What follows is a table of Fermi velocity and net spin moment per atom for 11 crystals of two elements, computed with FLEUR at the PBE level. The geometries come from an earlier relaxation with PBEsol and were kept as they were for the present calculations.

```json
[
  {"crystal": "Fe2Ni", "structure": "CdI2 type", "mean Fermi velocity (×10⁵ m/s)": 2.683, "net moment per atom (μB)": 1.87},
  {"crystal": "FeO", "structure": "P4_2/mmc", "mean Fermi velocity (×10⁵ m/s)": 1.655, "net moment per atom (μB)": 1.00},
  {"crystal": "FeNi", "structure": "R-3m", "mean Fermi velocity (×10⁵ m/s)": 3.498, "net moment per atom (μB)": 1.55},
  {"crystal": "CrTe", "structure": "NiAs type", "mean Fermi velocity (×10⁵ m/s)": 3.577, "net moment per atom (μB)": 1.71},
  {"crystal": "CoRu3", "structure": "Immm", "mean Fermi velocity (×10⁵ m/s)": 2.794, "net moment per atom (μB)": 0.30},
  {"crystal": "CrP", "structure": "zinc blende", "mean Fermi velocity (×10⁵ m/s)": 4.550, "net moment per atom (μB)": 1.13},
  {"crystal": "Fe3Pd", "structure": "Fm-3m", "mean Fermi velocity (×10⁵ m/s)": 2.516, "net moment per atom (μB)": 2.15},
  {"crystal": "NiRh", "structure": "R-3m", "mean Fermi velocity (×10⁵ m/s)": 3.212, "net moment per atom (μB)": 0.51},
  {"crystal": "AlCo", "structure": "P3m1", "mean Fermi velocity (×10⁵ m/s)": 2.425, "net moment per atom (μB)": 0.58},
  {"crystal": "CoPd", "structure": "NiAs type", "mean Fermi velocity (×10⁵ m/s)": 3.351, "net moment per atom (μB)": 1.10},
  {"crystal": "CoAg", "structure": "NiAs type", "mean Fermi velocity (×10⁵ m/s)": 3.372, "net moment per atom (μB)": 0.86}
]
```

- The Fermi velocities do not follow the net spin moments per atom in any clear way across this set.
- Among the crystals listed, the largest net spin moment per atom belongs to Fe3Pd (2.15 μB) and the smallest net spin moment per atom to CoRu3 (0.30 μB).
- Averaged over the 4 crystals that contain iron, the net spin moment per atom is 1.64 μB. For the remaining crystals the mean is 0.88 μB.